**Crystals that contain magnesium: computed densities of states near the Fermi level**

We calculated the densities of states near the Fermi level of 15 crystals that contain magnesium. The method was LDA, and the program was Quantum ESPRESSO 7.5. The results are in the table. Before these calculations, the structures were relaxed with PBEsol. Unlike the other columns, the mean atomic mass was not computed. It was derived from the formula. These calculations did not show whether every crystal here can be made. Some exist only on paper.

| crystal | structure | DOS within 0.2 eV of the Fermi level (states/eV per atom) | mean atomic mass (u) |
|---|---|---|---|
| SrMg2Pb | P4/mmm | 0.507 | 85.86 |
| SrMg2Tl | P4/mmm | 0.555 | 85.15 |
| Mg2CdCu3Sb4 | P-42m | 0.397 | 83.87 |
| Ca2MgHgPd | Imm2 | 0.575 | 82.29 |
| MgZnTeSe | R3m | 0.195 | 74.06 |
| MgNi2Sb | Heusler | 0.421 | 65.86 |
| MgNi2Sn | Heusler | 0.482 | 65.10 |
| MgInNi2 | Heusler | 0.570 | 64.13 |
| Ca2MgZnPd | Imm2 | 0.593 | 55.25 |
| MgCuAs | P4/nmm | 0.348 | 54.26 |
| MgNi2Ge | Heusler | 0.512 | 53.58 |
| Mg2HgO3 | I4/mmm | 0.055 | 49.53 |
| Mg4CuAs3 | P-6m2 | 0.187 | 48.19 |
| MgPdO2 | R-3m | 1.286 | 40.68 |
| MgCuO2 | P3m1 | 0.698 | 29.96 |

Density of states near the Fermi level and mean atomic mass showed no clear relation in this table. The density of states near the Fermi level was almost equal for SrMg2Pb (0.507 states/eV per atom) and MgNi2Ge (0.512 states/eV per atom). The mean atomic mass was not: 85.86 u and 53.58 u. The highest density of states near the Fermi level belonged to MgPdO2. It came to 1.286 states/eV per atom. The lowest belonged to Mg2HgO3, at 0.055 states/eV per atom.